# Computed values of product of resistivity and mean free path, Drude plasma energy, density of states near the Fermi level and electron mean free path at 300 K for crystals that contain boron

The table below lists the product of resistivity and mean free path, Drude plasma energy, density of states near the Fermi level and electron mean free path at 300 K of 10 crystals that contain boron, as I calculated them with r2SCAN in the unnamed code.

```json
[
  {"crystal": "NbB2", "structure": "P6/mmm", "resistivity × mean free path (×10⁻¹⁶ Ω m²)": 6.0, "Drude plasma energy (eV)": 8.636, "DOS within 0.2 eV of the Fermi level (states/eV per atom)": 0.33, "electron mean free path at 300 K (nm)": 7},
  {"crystal": "HfB", "structure": "rock salt", "resistivity × mean free path (×10⁻¹⁶ Ω m²)": 7.0, "Drude plasma energy (eV)": 7.342, "DOS within 0.2 eV of the Fermi level (states/eV per atom)": 0.51, "electron mean free path at 300 K (nm)": 8},
  {"crystal": "VB2", "structure": "P6/mmm", "resistivity × mean free path (×10⁻¹⁶ Ω m²)": 7.2, "Drude plasma energy (eV)": 6.151, "DOS within 0.2 eV of the Fermi level (states/eV per atom)": 0.38, "electron mean free path at 300 K (nm)": 9},
  {"crystal": "ZrB", "structure": "rock salt", "resistivity × mean free path (×10⁻¹⁶ Ω m²)": 7.2, "Drude plasma energy (eV)": 6.961, "DOS within 0.2 eV of the Fermi level (states/eV per atom)": 0.56, "electron mean free path at 300 K (nm)": 7},
  {"crystal": "NbVBC", "structure": "P3m1", "resistivity × mean free path (×10⁻¹⁶ Ω m²)": 7.9, "Drude plasma energy (eV)": 6.034, "DOS within 0.2 eV of the Fermi level (states/eV per atom)": 0.44, "electron mean free path at 300 K (nm)": 6},
  {"crystal": "NiB", "structure": "Cmcm", "resistivity × mean free path (×10⁻¹⁶ Ω m²)": 10.8, "Drude plasma energy (eV)": 5.095, "DOS within 0.2 eV of the Fermi level (states/eV per atom)": 0.27, "electron mean free path at 300 K (nm)": 12},
  {"crystal": "YB2", "structure": "P6/mmm", "resistivity × mean free path (×10⁻¹⁶ Ω m²)": 12.2, "Drude plasma energy (eV)": 5.211, "DOS within 0.2 eV of the Fermi level (states/eV per atom)": 0.29, "electron mean free path at 300 K (nm)": 10},
  {"crystal": "ScRh3B", "structure": "Pm-3m", "resistivity × mean free path (×10⁻¹⁶ Ω m²)": 12.3, "Drude plasma energy (eV)": 3.705, "DOS within 0.2 eV of the Fermi level (states/eV per atom)": 0.62, "electron mean free path at 300 K (nm)": 5},
  {"crystal": "TiNbB", "structure": "P3m1", "resistivity × mean free path (×10⁻¹⁶ Ω m²)": 13.9, "Drude plasma energy (eV)": 3.420, "DOS within 0.2 eV of the Fermi level (states/eV per atom)": 0.68, "electron mean free path at 300 K (nm)": 4},
  {"crystal": "TaB", "structure": "Cmcm", "resistivity × mean free path (×10⁻¹⁶ Ω m²)": 14.3, "Drude plasma energy (eV)": 5.167, "DOS within 0.2 eV of the Fermi level (states/eV per atom)": 0.20, "electron mean free path at 300 K (nm)": 18}
]
```

The density of states near the Fermi level and the electron mean free path at 300 K tend to move in opposite directions, with some exceptions. The tendency does not hold for HfB and NbB2. The density of states near the Fermi level of HfB is higher (0.51 states/eV per atom against 0.33 states/eV per atom), but its electron mean free path at 300 K (8 nm) is longer than that of NbB2 (7 nm). Of the crystals listed, TiNbB has the highest density of states near the Fermi level (0.68 states/eV per atom) and TaB the lowest density of states near the Fermi level (0.20 states/eV per atom).